**Calculated band gaps for crystals that contain silicon**

For 11 crystals that contain silicon, we calculated the band gaps with mBJ, using VASP 6.6.1. The results are given below. All structures used here were relaxed beforehand with PBEsol. The column of mean atomic mass is determined by the formula, not by the calculations.

| crystal | band gap (eV) | mean atomic mass (u) |
|---|---|---|
| SiO2 (C222_1) | 8.785 | 20.0 |
| K2Si2O5 (I4_1/a) | 7.626 | 23.8 |
| Mg3ZnSi2O8 (P-3m1) | 6.342 | 23.0 |
| ZnSiN2 (Pna2_1) | 4.479 | 30.4 |
| Zr3Si3N8 (R3) | 3.294 | 33.6 |
| Si2GeSnO8 (I-4m2) | 3.261 | 31.3 |
| Co2WSiO7 (Cm) | 2.732 | 40.2 |
| Si2PbC3 (I-4m2) | 1.785 | 49.9 |
| Si2Ge (P3m1) | 1.177 | 42.9 |
| Si3Pb3N8 (R3) | 0.955 | 58.4 |
| NiSi3P4 (I-42m) | 0.682 | 33.4 |

The largest band gap in the set belongs to SiO2, at 8.785 eV, while NiSi3P4 has the smallest band gap, at 0.682 eV. A larger band gap is, in most cases, accompanied by a lower mean atomic mass. Si2PbC3 departs from this trend. Its band gap is larger than that of NiSi3P4 (1.785 eV against 0.682 eV), yet its mean atomic mass is higher (49.9 u against 33.4 u).